On the density of states near the Fermi level and change in volume per atom of point defects in crystals that contain sulfur

Calculations with PBE+D3(BJ) in GPAW were made for 17 point defects in crystals that contain sulfur, and the density of states near the Fermi level and change in volume per atom obtained from them are listed below.

```
crystal     crystal structure                                          defect  DOS within 0.4 eV of the Fermi level (states/eV per atom)  change in volume (%)
ReMo2S6                    Cm                                         16.7% P                                                       0.03                  0.03
TiMoS4                  P-6m2                      Sc-doped, cell of 24 atoms                                                       0.17                  0.66
TiS2                CdI2 type  25% Sc, +3% biaxial strain in the (0001) plane                                                       0.24                 -0.18
TaWS4                   P-6m2                                        6.25% Cl                                                       0.25                  0.34
TaWSe2S2                 P3m1                      Br-doped, cell of 24 atoms                                                       0.25                  1.54
HfNbS4                   P2/m                      Sb-doped, cell of 24 atoms                                                       0.27                  4.27
PtSeS                   P-3m1                      Br-doped, cell of 24 atoms                                                       0.28                  2.76
Pt2Se3S                  P3m1                                         8.33% I                                                       0.30                  2.67
NbWSeS3                  P3m1                                        8.33% Br                                                       0.31                  0.01
Pt2TeSeS2                  Pm                      Br-doped, cell of 24 atoms                                                       0.31                  1.13
NbMoSe3S                 P3m1                                          25% Ta                                                       0.37                  0.10
ZnCu5Te2S4               P3m1                                           25% P                                                       0.45                 -0.44
ReMoTeS3                 P3m1                                        16.7% Cl                                                       0.47                  1.12
V2SeS3                   P3m1                      Te-doped, cell of 24 atoms                                                       0.49                  3.63
ScNbSe2S2                P3m1                       I-doped, cell of 24 atoms                                                       0.56                  3.82
TaNbSeS3                 P3m1                      Al-doped, cell of 24 atoms                                                       0.56                  0.25
VReS4                   P-6m2                                        6.25% Sb                                                       0.59                  2.19
```

In this table, knowing the density of states near the Fermi level of a crystal said little about its change in volume per atom. Of all the crystals listed, Sb-doped HfNbS4 had the largest change in volume per atom and ZnCu5Te2S4 with 25% P the smallest.